We calculated the volume per atom, formation energy, band gap and effective hole mass of 14 crystals that contain caesium with r2SCAN. The calculations were run in VASP. The results are in the table.

```
crystal       structure  volume per atom (Å³)  formation energy (eV/atom)  band gap (eV)  hole mass (mₑ)
CsMgBiH6           P3m1                19.909                        0.08           3.11           1.950
Cs3KAu4           Im-3m                37.312                       -0.34           0.59           0.196
Cs3RbAu4          Im-3m                38.130                       -0.35           0.84           0.202
Cs2AgAuO2          Amm2                30.291                       -0.91           1.67           0.640
CsInI4             Cmmm                51.880                       -1.09           1.45           2.352
CsPbI3             Pnma                46.621                       -1.35           2.88           0.997
CsCdIBr2         P4/mmm                37.042                       -1.47           0.86           0.721
CsGeBrCl2            Cm                33.620                       -1.47           1.69           0.216
Cs2Y2Hg2Se5S       Amm2                31.335                       -1.47           1.91           0.546
CsRb3Pb4Br12      Im-3m                41.573                       -1.54           2.03           0.173
CsPbBrCl2        P4/mmm                38.328                       -1.70           2.14           0.201
Cs2ZrI3Br3          R3m                42.036                       -1.84           2.32           0.820
CsNb2BiO7        P4/mmm                15.613                       -2.47           1.99           1.071
Cs2SnPbF6        P4/mmm                21.898                       -2.66           2.23           0.308
```

We see no clear link between the effective hole mass and the volume per atom here. In the table, the volume per atom ranges from 15.613 Å³ for CsNb2BiO7 to 51.880 Å³ for CsInI4. So CsInI4 has the largest volume per atom and CsNb2BiO7 the smallest volume per atom. Of the crystals in the table, 4 contain iodine. On average, their volume per atom is 44.395 Å³. For the remaining ones it is 30.801 Å³.